Here are the calculated formation energy and band gap for 14 crystals that contain gallium, obtained with PBE+D3(BJ) in the unnamed code.

| crystal | formation energy (eV/atom) | band gap (eV) |
|---|---|---|
| Ga2Tl2TeSe3 (R3m) | -0.25 | 0.00 |
| GaCuO2 (I4mm) | -0.80 | 0.00 |
| Ga2In2TeS3 (R3m) | -0.46 | 0.00 |
| Ga4GeTe8 (C2/m) | -0.07 | 0.00 |
| GaIn2Te2S2 (Pm) | -0.35 | 0.00 |
| Ga2In2AsN3 (P3m1) | -0.03 | 0.00 |
| ScGaTe3 (P3m1) | -0.45 | 0.00 |
| Ga2Cu2Se3S (P3m1) | -0.24 | 0.00 |
| AlGa3Te2Se2 (P3m1) | -0.43 | 0.56 |
| NaGaSeS (P-6m2) | -0.34 | 0.00 |
| GaS (zinc blende) | -0.27 | 0.00 |
| NbGaTe4 (P2/m) | -0.21 | 0.00 |
| GaInTe2 (P-6m2) | -0.27 | 0.15 |
| NaGaTeSe (P-6m2) | -0.16 | 0.00 |

Of the crystals in the table, Ga2In2AsN3 has the highest formation energy, -0.03 eV/atom, and GaCuO2 the lowest formation energy, -0.80 eV/atom. For this set, the formation energy and the band gap appear unrelated.

Band gaps from PBE+D3(BJ) usually fall below the measured values.